## Maximum shift of a host atom and defect formation energy for silicon vacancies

The table below gives the maximum shift of a host atom and defect formation energy of 14 silicon vacancies, which I calculated with PET-OMat-S in UPET 0.3.1.

| crystal | crystal structure | defect | max. shift of a host atom (Å) | defect formation energy (eV) |
|---|---|---|---|---|
| Si4SnC | P3m1 | Si vacancy (next to 3 C and 1 Si), −1.6% biaxial strain in the (0001) plane, cell of 23 atoms | 1.963 | −1.02 |
| Si13Ge3 | R3m | Si vacancy (site 3 of 5), cell of 31 atoms | 0.876 | 2.99 |
| YTaSi2O8 | I-4m2 | Si vacancy (site 1 of 2), cell of 35 atoms | 0.522 | 10.80 |
| Ba3SrSi8 | R32 | Si vacancy (site 1 of 2), cell of 23 atoms | 0.507 | 0.46 |
| SiGe4 | C2/m | Si vacancy, cell of 29 atoms | 0.485 | 2.65 |
| SiGe2 | P3m1 | Si vacancy (site 4 of 4), cell of 35 atoms | 0.477 | 2.71 |
| Si4GeSn2C5 | Pm | Si vacancy (site 2 of 4), cell of 23 atoms | 0.435 | 2.54 |
| Nb2Si3C5 | Imm2 | Si vacancy (site 2 of 2), cell of 29 atoms | 0.388 | 2.20 |
| MoSiC2 | P6_3mc | Si vacancy, cell of 31 atoms | 0.273 | 4.08 |
| MoSiGe | I4mm | Si vacancy, cell of 26 atoms | 0.163 | 1.79 |
| LaTi3Si4 | Pm | Si vacancy (site 3 of 4), cell of 31 atoms | 0.140 | 2.67 |
| OsSi | P2_13 | Si vacancy, cell of 31 atoms | 0.124 | 2.43 |
| Ti8Si7Ge | Pmmm | Si vacancy (site 2 of 5), cell of 31 atoms | 0.092 | 1.75 |
| CoNi3Si8 | Pmmm | Si vacancy (next to 4 Ni), cell of 23 atoms | 0.028 | 1.35 |

Of all entries, the Si vacancy in Si4SnC shows the largest maximum shift of a host atom (1.963 Å) and the Si vacancy in CoNi3Si8 the smallest (0.028 Å). For these crystals, maximum shift of a host atom and defect formation energy appear unrelated. The defect energies are for neutral defects, with atoms exchanged with the pure elements.